This table covers 8 crystals of space group Pbcn. The columns give minimum direct gaps, calculated with PBEsol using GPAW. No calculation was needed for the mean atomic mass. The formula gives it.

```
crystal	mean atomic mass (u)	minimum direct gap (eV)
SiO2	20.0	5.42
Al2O3	20.4	5.39
TaAlO4	45.3	3.35
CdCl2	61.1	2.49
In2O3	55.5	0.91
Os2Si3	92.9	0.83
ZrS2	51.8	0.60
Ru2Si3	57.3	0.53
```

Where the mean atomic mass is higher, the minimum direct gap is usually smaller. CdCl2 and ZrS2 go against the tendency. The mean atomic mass is higher for CdCl2, at 61.1 u against 51.8 u. Its minimum direct gap is still larger, at 2.49 eV against 0.60 eV. Os2Si3 likewise runs against the tendency when compared with Ru2Si3. The mean atomic mass of Os2Si3 is 92.9 u, which is higher than the 57.3 u of Ru2Si3. Its minimum direct gap, however, is 0.83 eV and thus larger than 0.53 eV.